Bulk modulus, longitudinal speed of sound and elastic constant C13 of crystals of space group P-3m1

The table lists bulk modulus, longitudinal speed of sound and elastic constant C13 for 12 crystals of space group P-3m1. All values were calculated at the SevenNet-0 level with SevenNet.

| crystal | bulk modulus (GPa) | longitudinal speed of sound (km/s) | C13 (GPa) |
|---|---|---|---|
| In8Cu5Au3 | 68.3 | 3.091 | 56.39 |
| ScGaAu2Se4 | 52.6 | 3.202 | 48.31 |
| ScGaAu2S4 | 54.3 | 3.670 | 51.58 |
| Mg3Sb2 | 40.5 | 3.927 | 28.71 |
| KLiNb2Se4 | 64.3 | 4.309 | 27.88 |
| ScGaAu2O4 | 144.5 | 4.678 | 108.14 |
| CoRh | 215.6 | 5.362 | 112.59 |
| HfTaC2 | 250.8 | 5.720 | 156.69 |
| Hf3Mo3C2N4 | 247.9 | 5.752 | 203.77 |
| TaMoC2 | 302.8 | 6.388 | 241.15 |
| Zr2MoN3 | 265.8 | 6.433 | 246.96 |
| TiNb2C3 | 281.4 | 8.215 | 214.77 |

In most cases, the higher the longitudinal speed of sound, the higher the bulk modulus. Mg3Sb2 departs from the tendency relative to In8Cu5Au3: longitudinal speed of sound 3.927 km/s against 3.091 km/s, bulk modulus 40.5 GPa against 68.3 GPa. Its bulk modulus is thus lower although its longitudinal speed of sound is higher. The 4 crystals that contain carbon have a mean longitudinal speed of sound of 6.519 km/s. For the others, the mean is 4.334 km/s.